# Table of band gaps for crystals of four elements

The band gaps given here for 14 crystals of four elements are calculated values (HSE06, VASP 6.6.1). Prior to these calculations, the crystal structures were relaxed with PBE. The mean atomic mass is not a calculated result but follows directly from the chemical formula.

| crystal | band gap (eV) | mean atomic mass (u) |
|---|---|---|
| Mg2SiSnO6 (R3) | 5.074 | 29.1 |
| Zn6AlGa3O12 (Pm) | 2.750 | 37.3 |
| SrCa2Zr3O9 (P4/mmm) | 4.837 | 39.0 |
| Ta2NbVO10 (Pm) | 2.918 | 47.6 |
| HfGeSn2O8 (Imm2) | 3.116 | 51.4 |
| Zr2HfTiS8 (I-42m) | 1.530 | 55.4 |
| Cs2BiPO4 (C2) | 2.878 | 71.2 |
| ScTaPb2S6 (C2/m) | 1.247 | 83.3 |
| Cd6TeSeS4 (C222) | 1.568 | 84.1 |
| CsRbGe2Br6 (P4/mmm) | 1.265 | 84.3 |
| InSbTeS2 (Imm2) | 0.613 | 85.7 |
| Ba6TeCN2 (P-6m2) | 0.343 | 99.2 |
| Cs2Pb2Br3Cl3 (P-4m2) | 2.735 | 102.6 |
| Hg4Te2SeS (Pmm2) | 0.000 | 146.1 |

For most pairs of crystals in the table, the one with the higher mean atomic mass has the smaller band gap. An exception is Cs2Pb2Br3Cl3: its mean atomic mass is higher than that of ScTaPb2S6 (102.6 u against 83.3 u), yet its band gap is larger (2.735 eV against 1.247 eV).

The 6 crystals that contain oxygen have a mean band gap of 3.595 eV, compared with 1.163 eV for the others. Mg2SiSnO6 has the largest band gap of all entries, 5.074 eV, while Hg4Te2SeS has the smallest band gap, 0.000 eV.